Below are calculated values for 7 crystals of space group I-42m that contain arsenic. The table gives the lattice parameter a, band gap and density, computed with PBEsol in the unnamed code. The calculations do not give the mean atomic mass. It is derived from the formula of each crystal.

```
crystal	a (Å)	mean atomic mass (u)	band gap (eV)	density (g/cm³)
Al4SbAsP2	5.69	46	0.8	3.31
Ga4SbAsP2	5.66	67	0.5	4.93
Al3InAs4	5.77	62	1.3	4.28
In4SbAsP2	6.09	90	0.0	5.28
Na4ZnHg3As4	6.15	88	0.0	6.48
ZnAl2SiAs4	5.63	56	1.2	4.20
KLi2AsO4	5.29	24	4.2	3.22
```

Consider the series Al4SbAsP2 0.8 eV, Ga4SbAsP2 0.5 eV, In4SbAsP2 0.0 eV. One element moves down its group, and the band gap goes down each time. In general, a larger band gap goes with a lower density. Al3InAs4 and Al4SbAsP2 go against this. Al3InAs4 has a larger band gap (1.3 eV against 0.8 eV), yet its density is higher (4.28 g/cm³ against 3.31 g/cm³). The mean band gap is 0.4 eV for the 3 crystals that contain phosphorus, and 1.7 eV for the others.